For 9 crystals of space group Imm2, the table gives the longitudinal speed of sound, density, minimum optical phonon frequency and maximum zone-centre phonon frequency without LO shift as calculated with PET-MAD-S 1.6 in UPET 0.3.1.

```json
[
  {"crystal": "TiSi4C5", "longitudinal speed of sound (km/s)": 10.635, "density (g/cm³)": 3.367, "min. optical phonon at Γ (cm⁻¹)": 188.13, "max. phonon at Γ, no LO shift (cm⁻¹)": 881.5},
  {"crystal": "Ge3Sn3N8", "longitudinal speed of sound (km/s)": 7.179, "density (g/cm³)": 7.028, "min. optical phonon at Γ (cm⁻¹)": 113.30, "max. phonon at Γ, no LO shift (cm⁻¹)": 844.9},
  {"crystal": "Al3AsP2", "longitudinal speed of sound (km/s)": 6.908, "density (g/cm³)": 2.832, "min. optical phonon at Γ (cm⁻¹)": 116.43, "max. phonon at Γ, no LO shift (cm⁻¹)": 429.6},
  {"crystal": "PtReTe2S2", "longitudinal speed of sound (km/s)": 2.802, "density (g/cm³)": 8.128, "min. optical phonon at Γ (cm⁻¹)": 45.56, "max. phonon at Γ, no LO shift (cm⁻¹)": 412.9},
  {"crystal": "HfMoP2", "longitudinal speed of sound (km/s)": 5.787, "density (g/cm³)": 8.727, "min. optical phonon at Γ (cm⁻¹)": 142.17, "max. phonon at Γ, no LO shift (cm⁻¹)": 372.0},
  {"crystal": "Ga2In3P5", "longitudinal speed of sound (km/s)": 5.126, "density (g/cm³)": 4.533, "min. optical phonon at Γ (cm⁻¹)": 60.94, "max. phonon at Γ, no LO shift (cm⁻¹)": 362.8},
  {"crystal": "Sc4Cu4Se7S", "longitudinal speed of sound (km/s)": 4.197, "density (g/cm³)": 4.455, "min. optical phonon at Γ (cm⁻¹)": 20.88, "max. phonon at Γ, no LO shift (cm⁻¹)": 336.3},
  {"crystal": "Zr2SeS", "longitudinal speed of sound (km/s)": 6.013, "density (g/cm³)": 6.346, "min. optical phonon at Γ (cm⁻¹)": 144.36, "max. phonon at Γ, no LO shift (cm⁻¹)": 295.9},
  {"crystal": "Ga2InSbAs2", "longitudinal speed of sound (km/s)": 4.171, "density (g/cm³)": 5.496, "min. optical phonon at Γ (cm⁻¹)": 54.78, "max. phonon at Γ, no LO shift (cm⁻¹)": 252.8}
]
```

Where the minimum optical phonon frequency is higher, the longitudinal speed of sound tends to be higher too. HfMoP2 and Ge3Sn3N8 break the tendency. The minimum optical phonon frequency is higher for HfMoP2 (142.17 cm⁻¹, against 113.30 cm⁻¹), while the longitudinal speed of sound is lower for HfMoP2 (5.787 km/s, against 7.179 km/s).

We cannot tell from such calculations whether every crystal here can be made. A few of them exist only on paper.